Density and volume per atom of crystals with the rock-salt structure

For this table we took 12 crystals with the rock-salt structure and ran PBE+SOC calculations in the unnamed code to get their density and volume per atom. The mean atomic mass in the table was not a calculated result. It followed directly from the formula.

\begin{tabular}{lrrr}
\hline
crystal & density (g/cm³) & volume per atom (Å³) & mean atomic mass (u) \\
\hline
TaN & 15.0 & 10.8 & 97.48 \\
HfN & 13.6 & 11.7 & 96.25 \\
TlF & 8.1 & 22.9 & 111.69 \\
NbC & 7.7 & 11.3 & 52.46 \\
InAs & 6.6 & 23.8 & 94.87 \\
LaB & 5.5 & 22.8 & 74.86 \\
AgCl & 5.4 & 22.1 & 71.66 \\
SrO & 4.9 & 17.5 & 51.81 \\
MgSe & 4.1 & 20.9 & 51.64 \\
CaSe & 3.7 & 26.4 & 59.52 \\
RbCl & 2.7 & 37.6 & 60.46 \\
RbH & 2.6 & 27.6 & 43.24 \\
\hline
\end{tabular}

- There was a rough trend the other way round: a larger volume per atom tended to come with a lower density.
- Take TlF and SrO. TlF had a larger volume per atom (22.9 Å³ vs. 17.5 Å³) but a higher density (8.1 g/cm³ vs. 4.9 g/cm³), which went against the trend.
- We saw that TlF was denser than SrO despite the larger volume per atom. Its atoms were simply heavier on average, at 111.69 u versus 51.81 u.